Band gaps across crystals that contain bismuth

Below you'll find band gaps for 7 crystals that contain bismuth. These are calculated values. I used GPAW 26.7.0 with HSE06@PBE. The structures were relaxed with PBEsol before these calculations. The mean atomic mass column comes straight from the formula, not from the calculations.

```
crystal            band gap (eV)  mean atomic mass (u)
Na2NbBiO6 (R-3)              2.7                    44
AlBiO3 (R-3)                 4.1                    57
KSn2BiO6 (P4/mmm)            3.3                    58
AuBiTe2O8 (P2)               1.9                    66
Ca2BiCl (P3m1)               1.4                    81
NbPb2BiO6 (Amm2)             2.5                    81
TlBiTe2 (R-3m)               0.5                   167
```

- If you sort by band gap, the mean atomic mass mostly drops as you go. A larger band gap tends to mean a lower mean atomic mass.
- Na2NbBiO6 and AlBiO3 are a counterexample. With 4.1 eV against 2.7 eV, AlBiO3 has the larger band gap. But its mean atomic mass is higher: 57 u, against 44 u for Na2NbBiO6.
- TlBiTe2 has the smallest band gap here, 0.5 eV. At the other end is AlBiO3, with 4.1 eV.